### Calculated distance to the site's neighbours and change in volume per atom of gallium-doped crystals that contain tin

In this table, 12 gallium-doped crystals that contain tin appear with their distance to the site's neighbours and change in volume per atom. None of the numbers were measured. All were calculated with HSE06 in the unnamed code.

```
crystal     crystal structure                      defect  mean distance to neighbours (Å)  change in volume (%)
SiSn6O8                 F-43m  Ga-doped, cell of 30 atoms                           1.8721                −1.851
Cd2SnO4                  Pbam  Ga-doped, cell of 28 atoms                           2.1591                 0.222
Si6Ge3Sn                 Imm2  Ga-doped, cell of 30 atoms                           2.4226                 0.584
Cu2ZnSnSe4              I-42m  Ga-doped, cell of 40 atoms                           2.4447                 2.145
InNi3Sn2               P6/mmm  Ga-doped, cell of 36 atoms                           2.5577                −0.831
CaRu4Sn6                I-42m  Ga-doped, cell of 33 atoms                           2.6527                −0.523
CuSn2Sb3                   Cc  Ga-doped, cell of 36 atoms                           2.6882                −1.371
Au5Sn                     R32  Ga-doped, cell of 24 atoms                           2.9471                 0.094
Nb4Sn3                 I4/mmm  Ga-doped, cell of 35 atoms                           3.1312                −0.786
RhSn2                  I4/mcm  Ga-doped, cell of 24 atoms                           3.1778                −1.141
TaSn2                  I4/mcm  Ga-doped, cell of 24 atoms                           3.3528                 0.346
La3SnO3                  C2/m  Ga-doped, cell of 28 atoms                           3.8519                −0.907
```

At the top end of the distance to the site's neighbours range stands Ga-doped La3SnO3 with 3.8519 Å. The bottom end is Ga-doped SiSn6O8 with 1.8721 Å. Sorting the entries by distance to the site's neighbours does not put them in any recognisable order of change in volume per atom.